Crystals that contain potassium: elastic constant C11, elastic constant C12 and volume per atom

The table lists the elastic constant C11, elastic constant C12 and volume per atom of 13 crystals that contain potassium. All values were calculated with MACE-MPA-0 in MACE.

```
crystal	C11 (GPa)	C12 (GPa)	volume per atom (Å³)
K2TaNbO6 (P4/mmm)	303.32	125.7	13.218
KScNb2O6 (P4/mmm)	327.87	106.6	13.006
KLaCr2O6 (P4/mmm)	214.58	93.1	11.886
KNbO3 (R3m)	177.60	67.2	13.724
KMnCu3S4 (P-43m)	53.01	35.7	21.190
KFe2Hg9 (P6/mmm)	44.46	35.2	26.181
KNi2Hg9 (P6/mmm)	42.90	33.3	25.172
KSrIn3P4 (P-43m)	58.47	28.6	31.212
KNa2AgO2 (I4mm)	62.13	15.3	19.207
K5Sr2Sb3 (I4/mmm)	32.48	13.8	41.863
KH (rock salt)	38.76	12.0	22.588
Cs2K3CuTeO2 (P-4m2)	32.43	10.9	33.900
K2Na2Br2O (I4/mmm)	30.85	5.2	28.696
```

The volume per atom of K5Sr2Sb3 is the largest in this set, at 41.863 Å³. At the other end, KLaCr2O6 has a volume per atom of 11.886 Å³. Volume per atom and elastic constant C11 tend to move in opposite directions. Where the volume per atom is larger, the elastic constant C11 is usually lower. Compare KSrIn3P4 with KH. The volume per atom is 31.212 Å³ for KSrIn3P4 and 22.588 Å³ for KH. The elastic constant C11, however, is 58.47 GPa for KSrIn3P4 and 38.76 GPa for KH, so that of KSrIn3P4 is higher. Averaged over the 3 crystals that contain niobium, the volume per atom is 13.316 Å³. Averaged over the rest, it is 26.189 Å³.